# Computed values for point defects in crystals that contain sulfur: defect formation energy and maximum gap near the Fermi level

The table below covers 10 point defects in crystals that contain sulfur. For each one it gives the defect formation energy and maximum gap near the Fermi level as I computed them with PBEsol in the unnamed code.

| crystal | crystal structure | defect | defect formation energy (eV) | max. gap near the Fermi level (eV) |
|---|---|---|---|---|
| CuIrGeS4 | Imma | H interstitial, cell of 29 atoms | 1.2 | 0.3 |
| In2Cu2SeS3 | C2 | S vacancy (site 1 of 2), cell of 31 atoms | 2.0 | 0.4 |
| Cd4SeS3 | P3m1 | Cu interstitial, cell of 33 atoms | 1.8 | 0.5 |
| PtSnTeSe2S | – | Te vacancy, sheet, cell of 35 atoms | 1.6 | 0.5 |
| Cd5HgSe5S | R3 | Cd interstitial, cell of 25 atoms | 0.6 | 0.6 |
| AgHgAsS3 | Cc | Hg vacancy, cell of 35 atoms | 1.9 | 1.1 |
| ZnCdSeS | Pmm2 | S vacancy, +0.75% biaxial strain in the (100) plane, cell of 31 atoms | 3.0 | 1.5 |
| Li2S | antifluorite | S vacancy, cell of 47 atoms | 4.7 | 1.9 |
| CsLaS2 | R-3m | La vacancy, +2% biaxial strain in the (0001) plane, cell of 27 atoms | 10.0 | 2.5 |
| CaSO4 | Pmn2_1 | S vacancy, cell of 23 atoms | 14.0 | 3.1 |

The defect formation energy ranges from 0.6 eV for the Cd interstitial in Cd5HgSe5S up to 14.0 eV for the S vacancy in CaSO4. Crystals with a larger maximum gap near the Fermi level mostly have a higher defect formation energy as well, though not in every case. I'd point to the Cd interstitial in Cd5HgSe5S and the S vacancy in In2Cu2SeS3 as one exception. The maximum gap near the Fermi level is 0.6 eV for the Cd interstitial in Cd5HgSe5S and 0.4 eV for the S vacancy in In2Cu2SeS3, while the defect formation energy is 0.6 eV for the Cd interstitial in Cd5HgSe5S and 2.0 eV for the S vacancy in In2Cu2SeS3, so the defect formation energy of the Cd interstitial in Cd5HgSe5S is lower despite its larger maximum gap near the Fermi level.

Each defect is neutral, and its energy assumes atoms are exchanged with the pure elements.